The table lists 10 crystals that contain gallium with their net spin moments per atom, calculated with r2SCAN+rVV10 in VASP. The crystal structures had been relaxed beforehand with PBE. Values of mean atomic mass follow directly from the chemical formula.

\begin{tabular}{lrr}
\hline
crystal & mean atomic mass (u) & net moment per atom (μB) \\
\hline
Mn2Al2GaGe (P4mm) & 51.03 & 0.71 \\
GaNi3 (Cu3Au type) & 61.45 & 0.25 \\
GaCuF4 (R-3m) & 34.88 & 0.02 \\
Mn6GaBi (P-6m2) & 76.04 & 2.27 \\
MnGa (P2\_13) & 62.33 & 1.57 \\
GaFe3O6 (R3) & 33.33 & 0.50 \\
Mn2Al2GaPb (P4mm) & 73.46 & 0.99 \\
Eu3GaO (Pm-3m) & 108.32 & 4.23 \\
Mn2Al2GaSi (P4mm) & 43.61 & 0.68 \\
GaNi6Ge (P4/mmm) & 61.81 & 0.17 \\
\hline
\end{tabular}

Eu3GaO has the largest net spin moment per atom (4.23 μB) and GaCuF4 the smallest net spin moment per atom (0.02 μB). Crystals with a higher mean atomic mass mostly have a larger net spin moment per atom as well. An exception is GaNi6Ge: its mean atomic mass is higher than that of Mn2Al2GaSi (61.81 u against 43.61 u), yet its net spin moment per atom is smaller (0.17 μB against 0.68 μB).